# Longitudinal speed of sound and bulk modulus for a set of crystals of four elements

This entry covers 14 crystals of four elements. Their longitudinal speed of sound and bulk modulus were calculated with PET-OMat-S, using UPET 0.3.1.

| crystal | structure | longitudinal speed of sound (km/s) | bulk modulus (GPa) |
|---|---|---|---|
| Nb3V3CoRh | R3 | 6.134 | 198.39 |
| ScRe2SiC | Cmcm | 5.326 | 207.99 |
| Ga3InSbAs3 | Amm2 | 4.113 | 49.77 |
| Ga3AsPN | P2_1 | 5.667 | 88.21 |
| MgSiSbAs | P-4 | 4.406 | 45.95 |
| Ni3Sn2BiSb | Pm | 3.887 | 90.44 |
| KBaV2O6 | Fm-3m | 7.663 | 159.35 |
| Fe2CoNiPd2 | Amm2 | 5.146 | 155.05 |
| GaNiIrBi | Pmn2_1 | 3.819 | 120.53 |
| In3CuAu2Sn6 | P-3m1 | 2.332 | 30.77 |
| Ga4Sb2AsP | Pm | 4.372 | 52.63 |
| ZrCo2WO8 | Amm2 | 3.954 | 49.00 |
| PdPt2IrSi4 | Pm | 5.080 | 177.34 |
| VNi2PtSi4 | Pm | 5.575 | 158.23 |

- Crystals with a higher longitudinal speed of sound mostly have a higher bulk modulus as well. The tendency has exceptions.
- MgSiSbAs and GaNiIrBi do not fit the tendency. The longitudinal speed of sound is 4.406 km/s for MgSiSbAs and 3.819 km/s for GaNiIrBi. The bulk modulus is 45.95 GPa for MgSiSbAs and 120.53 GPa for GaNiIrBi, so the bulk modulus of MgSiSbAs is lower.
- Of all entries, ScRe2SiC shows the highest bulk modulus (207.99 GPa). The lowest bulk modulus belongs to In3CuAu2Sn6 (30.77 GPa).